# Calculated maximum atomic spin moment and formation energy in crystals that contain manganese

Each row holds one of 8 crystals that contain manganese. The columns give maximum atomic spin moment and formation energy. The values come from calculations with PBE+U in VASP.

| crystal | structure | max. spin moment of an atom (μB) | formation energy (eV/atom) |
|---|---|---|---|
| Mn4BO7 | P6_3 | 4.46 | -2.13 |
| MnBi3O6 | P31c | 4.12 | -1.50 |
| RbMn3As5O19 | Cm | 3.24 | -1.69 |
| BaMn2Bi2O8 | R-3 | 3.03 | -1.82 |
| Ca3MnCrO6 | R-3c | 4.24 | -2.78 |
| MnAg3F6 | R-3 | 4.28 | -1.83 |
| SrMn2Ni2O8 | R-3 | 1.85 | -1.69 |
| Gd2MnCoO6 | P2_1/c | 6.85 | -2.82 |

A higher formation energy mostly goes with a smaller maximum atomic spin moment. This is a tendency, not a strict rule. The tendency fails for MnBi3O6 and BaMn2Bi2O8. The formation energy is -1.50 eV/atom for MnBi3O6 and -1.82 eV/atom for BaMn2Bi2O8. The maximum atomic spin moment is 4.12 μB for MnBi3O6 and 3.03 μB for BaMn2Bi2O8, so that of MnBi3O6 is larger. The maximum atomic spin moment ranges from 1.85 μB for SrMn2Ni2O8 to 6.85 μB for Gd2MnCoO6. Compare Ca3MnCrO6 and Gd2MnCoO6. Their formation energy is almost equal: -2.78 eV/atom and -2.82 eV/atom. Their maximum atomic spin moment is not: 4.24 μB and 6.85 μB.